### Summary of defect formation energy, outward shift of the neighbours and maximum shift of a host atom for point defects in crystals that contain sulfur

Below are the defect formation energy, outward shift of the neighbours and maximum shift of a host atom of 7 point defects in crystals that contain sulfur. All values were calculated with vdW-DF-cx in SIESTA 5.4.2.

| crystal | crystal structure | defect | defect formation energy (eV) | mean outward shift of neighbours (Å) | max. shift of a host atom (Å) |
|---|---|---|---|---|---|
| CdZnS2 | P3m1 | Cd-on-Zn antisite (site 2 of 2), cell of 32 atoms | 0.223 | 0.129 | 0.13 |
| BiSb3Te4S2 | Cm | Te-on-Sb antisite (site 2 of 3), cell of 30 atoms | 0.902 | 0.122 | 0.37 |
| ZrHfS4 | P-3m1 | S vacancy (next to 3 Hf), +1.5% biaxial strain in the (0001) plane, cell of 23 atoms | 4.619 | 0.082 | 0.08 |
| Hf2Se3S | P3m1 | Se-on-S antisite, −2% biaxial strain in the (0001) plane, cell of 24 atoms | 0.780 | 0.029 | 0.03 |
| W3MoS8 | Imm2 | S vacancy (site 4 of 4), cell of 23 atoms | 3.551 | -0.031 | 0.04 |
| MgCdS2 | R-3m | Mg-on-Cd antisite, cell of 28 atoms | -1.955 | -0.050 | 0.05 |
| Cd2HgSeS2 | P3m1 | Se vacancy, +1.6% biaxial strain in the (0001) plane, cell of 23 atoms | 1.992 | -0.241 | 1.40 |

The values showed no evident connection between maximum shift of a host atom and defect formation energy. The defects carried no charge. Their energies assumed atoms were exchanged with the pure elements.